The table below holds calculated values of density, minimum direct gap and volume per atom for 6 crystals of four elements. All of them come from PBE+U runs in GPAW 26.7.0.

```
crystal            density (g/cm³)  minimum direct gap (eV)  volume per atom (Å³)
K3Cr2AgO8 (P-3m1)              3.2                    2.588                 16.78
AlGaCu2O4 (P2/m)               5.4                    1.564                 11.01
AlInCu2O4 (P2/m)               5.6                    1.296                 12.26
ScInCu2O4 (P-3m1)              5.3                    1.713                 13.64
ScGaCu2O4 (P-3m1)              5.1                    1.965                 12.35
LuInCu2O4 (P-3m1)              6.8                    1.382                 14.65
```

A larger minimum direct gap tends to go with a lower density. LuInCu2O4 breaks the pattern relative to AlInCu2O4. Its minimum direct gap is larger (1.382 eV against 1.296 eV), and still its density is higher (6.8 g/cm³ against 5.6 g/cm³).